How films with (311) faces compare in surface energy and mean nearest-neighbour distance

Each of the 11 films with (311) faces in this table has its surface energy and mean nearest-neighbour distance from a PET-MAD-S 1.6 calculation run in UPET 0.3.1.

```
crystal,crystal structure,film,surface energy (J/m²),mean nearest-neighbour distance (Å)
SrF2(311),fluorite,10.4 Å,1.0,2.370
Cu(311),fcc,14.0 Å,1.9,2.484
Rh(311),fcc,11.4 Å,2.6,2.624
Mn(311),fcc,13.6 Å,3.5,2.327
Al2Pd(311),antifluorite,8.9 Å,1.7,2.483
Ir(311),fcc,13.9 Å,2.9,2.651
AuGe2(311),fluorite,5.6 Å,0.7,2.549
Ag(311),fcc,12.2 Å,1.1,2.850
Mg(311),fcc,6.8 Å,0.8,3.112
Cu3Pt(311),Cu3Au type,6.6 Å,2.0,2.511
Ta(311),bcc,5.4 Å,3.1,2.689
```

Set against each other, the mean nearest-neighbour distances and surface energies of these crystals scatter without a clear pattern. At the top stands Mg(311), whose mean nearest-neighbour distance of 3.112 Å is the largest in the table. At the other end lies Mn(311), at 2.327 Å.